Crystals that contain tellurium: density of states near the Fermi level and maximum atomic spin moment

The following density of states near the Fermi level and maximum atomic spin moment values were obtained from unnamed-code calculations with r2SCAN+rVV10. The set comprised 6 crystals that contain tellurium. The structures were not relaxed in these runs. They had been relaxed earlier with rVV10.

\begin{tabular}{lrrr}
\hline
crystal & structure & DOS within 0.2 eV of the Fermi level (states/eV per atom) & max. spin moment of an atom (μB) \\
\hline
Cr2Pb2Te5 & P-3m1 & 0.24 & 3.38 \\
CrTe2 & P-3m1 & 0.45 & 3.01 \\
Mn2Pb2Te5 & P-3m1 & 0.31 & 4.22 \\
V2Pb2Te5 & P-3m1 & 0.58 & 2.30 \\
TiVP2Te6 & C2 & 0.31 & 2.19 \\
TaReTeSe3 & P3m1 & 0.62 & 0.61 \\
\hline
\end{tabular}

A higher density of states near the Fermi level mostly went together with a smaller maximum atomic spin moment. The trend did not hold for CrTe2 compared with TiVP2Te6. Although CrTe2 had the higher density of states near the Fermi level (0.45 states/eV per atom versus 0.31 states/eV per atom), its maximum atomic spin moment (3.01 μB) was larger than that of TiVP2Te6 (2.19 μB). Of all entries, Mn2Pb2Te5 had the largest maximum atomic spin moment (4.22 μB) and TaReTeSe3 the smallest (0.61 μB).